Computed density, bulk modulus, formation energy and lattice parameter a of crystals of space group Fm-3m

The table lists the density, bulk modulus, formation energy and lattice parameter a of 12 crystals of space group Fm-3m, calculated with HSE06 in the unnamed plane-wave code.

```
crystal    density (g/cm³)  bulk modulus (GPa)  formation energy (eV/atom)   a (Å)
Mg2Sc6O               2.94                  65                       -0.67  9.1044
BaMnF6                3.01                  44                       -3.12  8.7725
SrMnF6                2.85                  52                       -3.11  8.4250
Ti6AlSnC2             5.21                 170                       -0.68  8.3511
InAg7                 9.94                  87                       -0.04  8.3444
CaMnF6                2.60                  61                       -3.10  8.1093
Ba2TiTaO6             7.57                 183                       -3.12  8.0715
MgMnF6                2.97                  84                       -2.92  7.5613
InCu7                 8.79                 116                        0.00  7.5057
Cu7Ge                 8.72                 128                       -0.01  7.3309
Ca2SiGeO6             4.74                 224                       -2.58  7.2953
TiCu3                 7.67                 140                        0.01  5.9111
```

The largest lattice parameter a in the table was found for Mg2Sc6O, at 9.1044 Å, and the smallest for TiCu3, at 5.9111 Å. Across the table, the bulk modulus mostly decreased where the lattice parameter a increased.

One deviation concerned Ti6AlSnC2 and MgMnF6. Although Ti6AlSnC2 had the larger lattice parameter a, with 8.3511 Å against 7.5613 Å, its bulk modulus (170 GPa) was higher than that of MgMnF6 (84 GPa). A close match in lattice parameter a between SrMnF6 (8.4250 Å) and Ti6AlSnC2 (8.3511 Å) was not reflected in the bulk modulus, which was 52 GPa and 170 GPa, respectively. Grouping the crystals showed a mean lattice parameter a of 6.9159 Å for the 3 that contain copper, against 8.2261 Å for all others. Along the series MgMnF6 7.5613 Å, CaMnF6 8.1093 Å, SrMnF6 8.4250 Å, BaMnF6 8.7725 Å, in which one element was replaced by the next one down its group, the lattice parameter a rose at every step.